Mean nearest-neighbour distance, Young's modulus, maximum zone-centre phonon frequency without LO shift and Debye temperature of crystals of space group Fmmm

Calculated with PET-OMAD-S in UPET, the mean nearest-neighbour distance, Young's modulus, maximum zone-centre phonon frequency without LO shift and Debye temperature of 13 crystals of space group Fmmm are summarized in the following table.

| crystal | mean nearest-neighbour distance (Å) | Young's modulus (GPa) | max. phonon at Γ, no LO shift (cm⁻¹) | elastic Debye temperature (K) |
|---|---|---|---|---|
| TiMoSi | 2.532 | 244.5 | 461 | 520.4 |
| VW2Si6 | 2.569 | 378.0 | 433 | 610.8 |
| ZrMoSi | 2.613 | 236.8 | 419 | 466.7 |
| HfMoSi | 2.597 | 241.9 | 410 | 396.3 |
| Mg3W2 | 2.733 | 139.5 | 281 | 324.6 |
| VW2 | 2.626 | 257.0 | 268 | 337.8 |
| ReMo2 | 2.689 | 247.1 | 238 | 347.3 |
| TaMo2 | 2.706 | 210.7 | 230 | 326.8 |
| Ta2WMo2 | 2.722 | 196.6 | 224 | 290.0 |
| Nb2Ag | 2.770 | 111.3 | 202 | 269.3 |
| Ta2Mo | 2.712 | 124.4 | 194 | 226.1 |
| ZrNb2 | 2.749 | 57.5 | 184 | 200.4 |
| Ta2Ag | 2.792 | 117.4 | 163 | 218.3 |

Across the table, Debye temperature and maximum zone-centre phonon frequency without LO shift broadly rise together. For ReMo2 and Mg3W2, the trend does not hold: the Debye temperature is 347.3 K for ReMo2 and 324.6 K for Mg3W2, whereas the maximum zone-centre phonon frequency without LO shift is 238 cm⁻¹ and 281 cm⁻¹, respectively, so the maximum zone-centre phonon frequency without LO shift of ReMo2 is lower. Among the crystals listed, the highest Debye temperature is found for VW2Si6, at 610.8 K, while ZrNb2 has the lowest, at 200.4 K. Of the crystals in the table, 4 contain silicon. Their mean Debye temperature is 498.5 K, whereas that of the others is 282.3 K.